We calculated the density of states near the Fermi level and density of 10 crystals that contain vanadium with PBEsol. The runs were done in SIESTA 5.4.2. The table below collects the results. The mean atomic mass follows from the composition. It is not an output of the calculations.

```
crystal,structure,mean atomic mass (u),DOS within 0.2 eV of the Fermi level (states/eV per atom),density (g/cm³)
Sr2VGaO6,P4/mmm,39.19,0.089,5.66
V2O5,Cmmm,25.98,0.177,3.82
HfV3C4,Pm-3m,47.42,0.534,8.05
VMoTe4,P2/m,109.55,0.660,7.47
VNi2,Immm,56.11,0.846,8.49
NbV2Al,Ama2,55.44,1.542,6.23
TaVRu2,P4/mmm,108.51,0.952,12.55
VGaNi2,Heusler,59.51,0.894,8.35
VWC,Pmn2_1,82.26,0.515,11.85
Ti2VC3,I4/mmm,30.45,0.347,5.30
```

A higher mean atomic mass usually goes with a higher density in this set. Compare VMoTe4 with VNi2. The mean atomic mass is higher for VMoTe4 (109.55 u against 56.11 u). The density is lower for VMoTe4 (7.47 g/cm³ against 8.49 g/cm³).

Density is mean atomic mass over volume per atom. For VMoTe4, the mean atomic mass is larger than for VNi2, but the volume per atom is also larger, 24.35 Å³ against 10.98 Å³. The volume difference dominates. Hence VMoTe4 is the less dense crystal. TaVRu2 has the highest density in the table, at 12.55 g/cm³. V2O5 has the lowest, at 3.82 g/cm³.